For 13 crystals that contain tellurium, the table gives the mean nearest-neighbour distance, Young's modulus, band gap and density as calculated with PBEsol+D3 in SIESTA.

```
crystal     structure  mean nearest-neighbour distance (Å)  Young's modulus (GPa)  band gap (eV)  density (g/cm³)
Mg3Te2S         I-4m2                                 2.62                  34.72           2.27            3.466
Mg2TeSe        Pmn2_1                                 2.62                  33.63           2.08            3.629
MgCdTe2           R3m                                 2.78                  32.12           1.48            4.874
MgTe        NiAs type                                 2.95                  63.17           0.84            4.893
Mg2HgTe2Se      I-4m2                                 2.69                  29.23           1.00            5.220
Ga2TeSe          P3m1                                 2.50                  46.21           0.29            5.336
Cd4TeS3          P3m1                                 2.52                  36.28           0.00            5.405
Zn3Te2S         I-4m2                                 2.47                  65.11           1.32            5.573
P2Te2Se          R-3m                                 2.71                  83.19           0.26            5.588
Zn3Te2Se         P3m1                                 2.53                  56.78           0.71            5.623
InTe         P6_3/mmc                                 2.80                  40.20           0.23            5.776
Cd4Te3S          Pmm2                                 2.65                  33.94           0.62            5.822
MgHgTeSe         Pmm2                                 2.65                  31.11           0.68            5.914
```

The band gap ranges from 0.00 eV for Cd4TeS3 to 2.27 eV for Mg3Te2S. In most cases, a larger band gap goes together with a lower density.

One departure is seen for MgHgTeSe, whose band gap of 0.68 eV is larger than the 0.00 eV of Cd4TeS3, while its density of 5.914 g/cm³ is higher than the 5.405 g/cm³ of Cd4TeS3. On average, the band gap comes to 1.39 eV for the 6 crystals that contain magnesium and to 0.49 eV for the rest.